### Calculated product of resistivity and mean free path and mean nearest-neighbour distance for crystals that contain silver

Below are the product of resistivity and mean free path and mean nearest-neighbour distance of 13 crystals that contain silver. Each value was computed with r2SCAN in the unnamed plane-wave code.

| crystal | structure | resistivity × mean free path (×10⁻¹⁶ Ω m²) | mean nearest-neighbour distance (Å) |
|---|---|---|---|
| Ag2Pt | CdI2 type | 9.48 | 2.8170 |
| MgAg3 | Cu3Au type | 8.59 | 2.9122 |
| Cu2AgIr | I-4m2 | 16.71 | 2.6290 |
| In4AgAu | P4/mmm | 11.16 | 2.8507 |
| NiAgSn2 | P-3m1 | 11.19 | 2.6341 |
| LiAg | CsCl type | 9.76 | 2.7201 |
| Al5Ag | P4/mmm | 7.13 | 2.8208 |
| MgScAg2 | Heusler | 10.47 | 2.9059 |
| AgPt | I4_1/amd | 14.91 | 2.8129 |
| CuAgPt | half-Heusler | 20.15 | 2.5263 |
| Ag2Sn | Cmcm | 14.21 | 2.9023 |
| Nb3Ag | Cu3Au type | 6.09 | 2.9281 |
| TiAgS2 | P-3m1 | 14.49 | 2.5446 |

The mean nearest-neighbour distance ranges from 2.5263 Å for CuAgPt to 2.9281 Å for Nb3Ag. Crystals with a larger mean nearest-neighbour distance tend to have a smaller product of resistivity and mean free path. Ag2Sn and LiAg run against this tendency. Although the mean nearest-neighbour distance of Ag2Sn is larger, 2.9023 Å as against 2.7201 Å, its product of resistivity and mean free path (14.21 ×10⁻¹⁶ Ω m²) is larger than that of LiAg (9.76 ×10⁻¹⁶ Ω m²).